Data set of crystals of space group R3 with band gap and maximum atomic spin moment

In this table, 11 crystals of space group R3 appear with their band gap and maximum atomic spin moment. None of the numbers were measured. All were calculated with r2SCAN in the unnamed plane-wave code. For the crystal structures, a prior relaxation with PBEsol was used. Some of these crystals exist only on paper. The calculations do not tell whether all of them can be made.

```
crystal     band gap (eV)  max. spin moment of an atom (μB)
ScFeBi2O6            1.95                              3.86
MnCrIr6Si8           0.00                              2.21
TiNiBi2S6            0.60                              1.35
Al2FeBiO6            1.36                              3.91
Ni3SeO6              0.27                              1.64
TiV3O6               0.00                              1.54
LaSc2RuO6            0.00                              0.62
LiMn2FeO6            1.59                              3.71
InNi2SbO6            1.09                              1.60
Ti2CoNiO6            1.28                              2.49
Ni3TeO6              0.94                              1.65
```

At the top end of the maximum atomic spin moment range stands Al2FeBiO6 with 3.91 μB. The bottom end is LaSc2RuO6 with 0.62 μB. A larger band gap usually goes with a larger maximum atomic spin moment in this table, with some exceptions. Against this tendency, TiNiBi2S6 has a larger band gap than MnCrIr6Si8 (0.60 eV against 0.00 eV) but a smaller maximum atomic spin moment (1.35 μB against 2.21 μB). For the crystals that contain iron, 3 in number, the mean maximum atomic spin moment is 3.83 μB. The rest come to 1.64 μB.